Table of density of states near the Fermi level, mean nearest-neighbour distance and density, crystals that contain indium

Calculations with PBE in VASP 6.6.1 gave density of states near the Fermi level, mean nearest-neighbour distance and density for 12 crystals that contain indium. The results are listed below. PBE usually gives volumes slightly larger than measured. Densities are therefore slightly too low.

| crystal | structure | DOS within 0.2 eV of the Fermi level (states/eV per atom) | mean nearest-neighbour distance (Å) | density (g/cm³) |
|---|---|---|---|---|
| AlIn2Sb2As | P3m1 | 0.052 | 2.673 | 4.97 |
| CuInS2 | C2/m | 0.291 | 2.517 | 5.51 |
| AlInTe2 | R-3m | 0.181 | 2.984 | 5.64 |
| AlIn4As2N3 | R3m | 0.175 | 2.241 | 5.78 |
| InAuS2 | P3m1 | 0.176 | 2.487 | 5.80 |
| GaInSb2N4 | R3m | 0.177 | 2.128 | 6.21 |
| In2NiSn | P3m1 | 0.532 | 2.823 | 7.39 |
| InNi4Ge | P-6m2 | 0.624 | 2.445 | 8.95 |
| TmLuIn2 | Heusler | 2.460 | 3.244 | 9.06 |
| In2CuAg5 | Pmm2 | 0.339 | 2.906 | 9.46 |
| In2Au3Sn | C2/m | 0.409 | 2.875 | 11.30 |
| La2InAgAu4 | R-3m | 0.520 | 3.020 | 11.35 |

The density is highest for La2InAgAu4 (11.35 g/cm³) and lowest for AlIn2Sb2As (4.97 g/cm³). Sorted by density of states near the Fermi level, the crystals show a mostly rising density. A crystal with a higher density of states near the Fermi level usually has a higher density. CuInS2 and InAuS2 break the trend. The density of states near the Fermi level is higher for CuInS2 (0.291 states/eV per atom) than for InAuS2 (0.176 states/eV per atom). The density is lower for CuInS2 (5.51 g/cm³) than for InAuS2 (5.80 g/cm³). A further exception follows. In2NiSn has a higher density of states near the Fermi level than In2CuAg5 (0.532 states/eV per atom against 0.339 states/eV per atom). Its density is lower (7.39 g/cm³ against 9.46 g/cm³). The mean density is 5.46 g/cm³ for the 3 crystals that contain aluminium. It is 8.34 g/cm³ for the rest.